# Table of substitution energy, distance to the site's neighbours and change in volume per atom for sulfur-doped crystals

This table collects calculated substitution energy, distance to the site's neighbours and change in volume per atom for 10 sulfur-doped crystals. The method throughout is MACE-MPA-0, and the program is MACE.

| crystal | crystal structure | defect | substitution energy (eV) | mean distance to neighbours (Å) | change in volume (%) |
|---|---|---|---|---|---|
| SrTiO3 | cubic perovskite | S-doped, cell of 40 atoms | 4.51 | 2.2310 | 3.261 |
| TaC | WC type | S-doped, cell of 36 atoms | -0.99 | 2.4049 | 1.735 |
| Al2GaIn2N5 | R3m | S-doped, cell of 30 atoms | 0.28 | 2.4097 | 4.758 |
| Al3GaIn2N6 | P3m1 | S-doped, cell of 36 atoms | 0.97 | 2.3240 | 3.728 |
| La4BiSb3 | Pm-3m | S-doped, cell of 32 atoms | -2.10 | 3.1730 | -2.115 |
| In3SbP2 | P3m1 | S-doped, +2% biaxial strain in the (0001) plane, cell of 24 atoms | -0.81 | 2.6859 | -1.610 |
| Ge3N4 | I-43d | S-doped, cell of 28 atoms | 1.55 | 2.2637 | 4.286 |
| Sn4As3P | Pm-3m | S-doped, cell of 32 atoms | -0.92 | 2.9294 | 0.826 |
| Ga2PN | Cm | S-doped, cell of 32 atoms | -0.55 | 2.4301 | 0.175 |
| Ti3InN4 | Pm-3m | S-doped, cell of 32 atoms | 0.76 | 2.4190 | 3.029 |

As a rule, crystals with a larger change in volume per atom have a smaller distance to the site's neighbours, though the tendency is not strict. S-doped Al2GaIn2N5 and S-doped SrTiO3 show an exception. The change in volume per atom is larger for S-doped Al2GaIn2N5 (4.758 %, against 3.261 % for S-doped SrTiO3), yet the distance to the site's neighbours of S-doped Al2GaIn2N5 is larger: 2.4097 Å against 2.2310 Å. The 3 crystals that contain phosphorus have a mean change in volume per atom of -0.203 %. For the others the mean is 2.669 %.